Calculated substitution energy, change in volume per atom and distance to the site's neighbours for point defects in crystals that contain silicon

Here we turn to 16 point defects in crystals that contain silicon. Their substitution energy, change in volume per atom and distance to the site's neighbours, as calculated with r2SCAN in the unnamed plane-wave code, are listed in the table that follows.

\begin{tabular}{lrrrrr}
\hline
crystal & crystal structure & defect & substitution energy (eV) & change in volume (\%) & mean distance to neighbours (Å) \\
\hline
HfSi5C6 & Pm & N-doped, cell of 24 atoms & -0.33 & -0.878 & 1.95 \\
PtSi & Pnma & Pd-doped, cell of 32 atoms & 0.27 & -0.110 & 2.67 \\
Co2Si & Pnma & Cu-doped, cell of 24 atoms & 0.48 & 0.827 & 2.53 \\
RuSi & P2\_13 & Fe-doped, cell of 64 atoms & 0.99 & -0.498 & 2.65 \\
Y2AlSi2 & Immm & Zn-doped, cell of 35 atoms & 1.00 & 0.383 & 2.53 \\
Hf3Si2 & P4/mbm & Al-doped, cell of 30 atoms & 1.21 & 0.596 & 2.77 \\
NbReSi & P-62m & As-doped, cell of 27 atoms & 1.24 & 1.368 & 2.58 \\
MnAl2Si & P6\_3/mmc & Sn-doped, cell of 32 atoms & 1.32 & 1.571 & 2.75 \\
CdSiAs2 & I-42d & Ge-doped, cell of 32 atoms & 1.34 & 0.290 & 2.52 \\
Ti5Si3 & P6\_3/mcm & Al-doped, cell of 48 atoms & 1.36 & 0.549 & 2.74 \\
MgSiN2 & Pna2\_1 & Mn-doped, cell of 32 atoms & 1.42 & 0.299 & 2.11 \\
NiSi2 & fluorite & Mo-doped, cell of 48 atoms & 1.43 & 1.601 & 2.43 \\
Ni2Si3 & P6\_3/mmc & Al-doped, cell of 30 atoms & 1.83 & 2.406 & 2.51 \\
MoSi2 & P6\_222 & In-doped, cell of 27 atoms & 1.95 & 2.648 & 2.71 \\
ZrSiO4 & I4\_1/amd & B-doped, cell of 48 atoms & 4.23 & -1.204 & 1.48 \\
BaSi2 & CdI2 type & W-doped, cell of 27 atoms & 4.45 & -2.572 & 2.69 \\
\hline
\end{tabular}

The substitution energy is highest for W-doped BaSi2, where it reaches 4.45 eV, and lowest for N-doped HfSi5C6, where it comes to −0.33 eV. The substitution energy does not appear to follow the change in volume per atom in any clear way across this table.